The table below lists the lattice parameter a, c-axis phonon-limited resistivity at 300 K and c-axis Drude plasma energy of 18 crystals of the CdI2 type. All values were calculated with r2SCAN in the unnamed code.

| crystal | a (Å) | c-axis phonon-limited resistivity at 300 K (μΩ cm) | c-axis Drude plasma energy (eV) |
|---|---|---|---|
| Cu2Ir | 2.639 | 8.5 | 6.1 |
| PtRu2 | 2.708 | 16.4 | 6.2 |
| Ti2O | 2.953 | 12.5 | 4.8 |
| Ag2F | 2.994 | 78.8 | 2.3 |
| Ag2O | 3.175 | 36.9 | 4.6 |
| Hf2N | 3.227 | 38.2 | 4.4 |
| Hf2C | 3.280 | 44.8 | 2.9 |
| Zr2C | 3.330 | 47.9 | 2.2 |
| Ta2Si | 3.337 | 28.2 | 3.6 |
| Nb2Si | 3.399 | 23.5 | 4.4 |
| CoTe2 | 3.764 | 51.5 | 3.2 |
| SiTe2 | 3.798 | 1083.6 | 1.1 |
| CaSi2 | 3.881 | 33.2 | 2.4 |
| SrSi2 | 3.974 | 35.3 | 2.4 |
| BaSi2 | 4.057 | 49.3 | 3.0 |
| PdTe2 | 4.065 | 26.7 | 5.0 |
| TiMo2 | 4.405 | 15.9 | 6.1 |
| TiW2 | 4.462 | 16.2 | 5.7 |

The largest lattice parameter a is found for TiW2 and the smallest for Cu2Ir, with values of 4.462 Å and 2.639 Å. For this set of crystals, the c-axis Drude plasma energy does not follow the lattice parameter a in any obvious way. The series CaSi2 3.881 Å, SrSi2 3.974 Å, BaSi2 4.057 Å changes only one element, which moves down a group of the periodic table. The lattice parameter a increases at each step. CoTe2 and SiTe2 are almost equal in lattice parameter a, at 3.764 Å and 3.798 Å, yet they differ clearly in c-axis Drude plasma energy, which is 3.2 eV for CoTe2 and 1.1 eV for SiTe2.